## Minimum optical phonon frequency and elastic constant C33 of crystals that contain germanium

The table lists the minimum optical phonon frequency and elastic constant C33 of 8 crystals that contain germanium, calculated with PBEsol in VASP.

```
crystal	structure	min. optical phonon at Γ (cm⁻¹)	C33 (GPa)
CaCo2Ge2	I4/mmm	146.1	163.2
Si4GeSn	I-4m2	75.9	128.2
Si5Ge	P3m1	83.5	186.7
CdGeN2	R3m	83.6	296.9
Co3PdSi3Ge	R3	131.9	334.9
ZrGeO4	R-3m	117.0	211.6
RbGe2AsBr2	P-6m2	49.6	73.0
GeSn2Pb	P-4m2	30.4	59.8
```

Compared pair by pair, the crystal whose elastic constant C33 is higher usually has the higher minimum optical phonon frequency too. CdGeN2 and CaCo2Ge2 go against this tendency. CdGeN2 has the higher elastic constant C33 (296.9 GPa against 163.2 GPa), yet its minimum optical phonon frequency is lower: 83.6 cm⁻¹ against 146.1 cm⁻¹. CaCo2Ge2 has the highest minimum optical phonon frequency in the table, 146.1 cm⁻¹, and GeSn2Pb has the lowest minimum optical phonon frequency, 30.4 cm⁻¹.